The following table contains calculated values of static permittivities for 9 crystals that contain yttrium. The calculations were carried out in the unnamed code with r2SCAN. No calculation is needed for the mean atomic mass, since it follows from the formula of each crystal.

```
crystal           mean atomic mass (u)  static relative permittivity
YAlInN3 (P3m1)                      45                            40
YScO3 (Cm)                          36                            35
LuY2ScO6 (Cm)                       49                            28
La3YO6 (Cm)                         60                            25
YScCO (P6_3mc)                      40                            21
LuYO3 (Cm)                          62                            20
YTaO4 (C2/c)                        56                            19
YAuO2 (P6_3/mmc)                    79                            11
YAuS2 (R-3m)                        87                            10
```

For YAlInN3, the static permittivity is highest in the table, at 40. For YAuS2, it is lowest, at 10. In general, the mean atomic mass tends to be lower where the static permittivity is higher. This is a tendency, not a strict rule. The trend does not hold everywhere. Compared with YScCO, LuY2ScO6 has a higher static permittivity (28 against 21), but its mean atomic mass is higher (49 u against 40 u).